We calculated minimum optical phonon frequency and bulk modulus for 15 crystals that contain indium with GFN1-xTB. Tblite was used for all runs. The results are listed below.

| crystal | structure | min. optical phonon at Γ (cm⁻¹) | bulk modulus (GPa) |
|---|---|---|---|
| Al2Ga2InP5 | Imm2 | 56 | 71 |
| AlGa2In2P5 | I-4m2 | 50 | 72 |
| In6P5N | P31m | 48 | 67 |
| InP | wurtzite | 46 | 68 |
| AlIn2P3 | P3m1 | 42 | 68 |
| In5As4P | I-4 | 40 | 55 |
| GaIn3AsN3 | Amm2 | 40 | 73 |
| Al3In2P5 | R3m | 36 | 69 |
| Ga2In3As2P3 | Imm2 | 35 | 65 |
| In6As3P2N | P31m | 30 | 59 |
| In3As2P | Cmc2_1 | 26 | 58 |
| In2AsP | Pmn2_1 | 23 | 60 |
| In4As3P | I-42m | 19 | 56 |
| In3As2P | P6_3mc | 18 | 58 |
| In7As2P3N2 | Cm | 18 | 56 |

Crystals with a higher minimum optical phonon frequency mostly have a higher bulk modulus as well. The tendency does not hold for In5As4P and In2AsP. Here In5As4P has the higher minimum optical phonon frequency, 40 cm⁻¹ against 23 cm⁻¹, but a lower bulk modulus, 55 GPa against 60 GPa. Splitting the table, the 9 crystals that contain arsenic average 60 GPa in bulk modulus. The others average 69 GPa. Of all crystals listed, GaIn3AsN3 has the highest bulk modulus (73 GPa) and In5As4P the lowest (55 GPa).